The table below lists 10 point defects in crystals that contain aluminium. For each crystal it gives the change in volume per atom and density of states near the Fermi level. All values were calculated with r2SCAN in the unnamed plane-wave code.

| crystal | crystal structure | defect | change in volume (%) | DOS within 0.4 eV of the Fermi level (states/eV per atom) |
|---|---|---|---|---|
| TaAl3 | I4/mmm | 11.1% Zr | 1.146 | 0.18 |
| Al3Ir | P6_3/mmc | 1.85% Ga | 0.039 | 0.19 |
| Al6Cu3IrRu4 | Amm2 | 8.33% Sn | 2.257 | 0.46 |
| TiAl4W | Amm2 | 16.7% Hf | 0.972 | 0.51 |
| TaAlCo2 | Heusler | V-doped, cell of 32 atoms | −1.179 | 0.23 |
| Nb4Al3 | P6/mmm | Mo-doped, cell of 28 atoms | −0.760 | 0.76 |
| Al4CuPt3 | R3 | 25% Sn | 8.067 | 0.27 |
| Y2AlSi2 | Immm | 10% Ga | 0.638 | 0.44 |
| AlFe3 | Fm-3m | 25% Pb | 5.175 | 0.72 |
| Al2Cu | I4/mcm | 6.25% Li | 0.001 | 0.32 |

Does the density of states near the Fermi level depend on the change in volume per atom here? The table gives no clear sign of it. Let us start with the density of states near the Fermi level. Mo-doped Nb4Al3 has the highest density of states near the Fermi level in the table, at 0.76 states/eV per atom. TaAl3 with 11.1% Zr has the lowest, at 0.18 states/eV per atom.